**Lattice parameter a and density of crystals with the rock-salt structure, calculated values**

For this sheet I ran PBE calculations in ABINIT on 6 crystals with the rock-salt structure. The table gives the resulting lattice parameter a and density. Unlike the other columns, the mean atomic mass comes from the formula and not from any calculation.

```
crystal,a (Å),mean atomic mass (u),density (g/cm³)
RbBr,7.035,82.7,3.16
RbCl,6.699,60.5,2.67
PbTe,6.571,167.4,7.84
SnTe,6.411,123.2,6.21
PbSe,6.218,143.1,7.91
PbS,6.011,119.6,7.32
```

In most cases, the crystal with the larger lattice parameter a has the lower density. Not every pair follows this. For RbBr the lattice parameter a is 7.035 Å and for RbCl it is 6.699 Å, so RbBr has the larger lattice parameter a, yet the density of RbBr, 3.16 g/cm³, is higher than that of RbCl, 2.67 g/cm³. When I follow one element down its group, the lattice parameter a increases without exception: PbS 6.011 Å, PbSe 6.218 Å, PbTe 6.571 Å.